### Calculated bulk modulus, shear modulus and band gap for crystals that contain fluorine

In this experiment 12 crystals that contain fluorine were calculated with PBE in VASP, and their bulk modulus, shear modulus and band gap are set out below.

\begin{tabular}{lrrrr}
\hline
crystal & structure & bulk modulus (GPa) & shear modulus (GPa) & band gap (eV) \\
\hline
Cs2GeF6 & Fm-3m & 15 & 6.0 & 6.002 \\
GaH2F & P4/mmm & 66 & 41.1 & 0.000 \\
LaLuF6 & P2/m & 74 & 30.4 & 6.458 \\
LiScF4 & R-3m & 64 & 23.7 & 5.886 \\
KNaZn2F6 & Fm-3m & 72 & 31.4 & 3.428 \\
CsRbF2 & R-3m & 23 & 11.4 & 5.373 \\
KF & rock salt & 30 & 16.8 & 5.945 \\
Ca3PF3 & Pm-3m & 48 & 33.5 & 2.343 \\
Rb2CrAgF6 & Fm-3m & 46 & 15.0 & 1.684 \\
Tl2SnF6 & P-3m1 & 24 & 6.4 & 4.310 \\
TiTl2F6 & P-3m1 & 25 & 6.0 & 3.970 \\
Cs2NaYF6 & Fm-3m & 31 & 16.2 & 6.887 \\
\hline
\end{tabular}

For the 3 crystals that contain caesium, the mean shear modulus comes to 11.2 GPa. The remaining crystals average 22.7 GPa. On the whole, the bulk modulus is higher where the shear modulus is higher. The tendency fails for GaH2F relative to LaLuF6: the shear modulus is higher for GaH2F (41.1 GPa, as against 30.4 GPa), whereas the bulk modulus is lower (66 GPa, as against 74 GPa).

The band gaps from PBE are usually lower than measured values.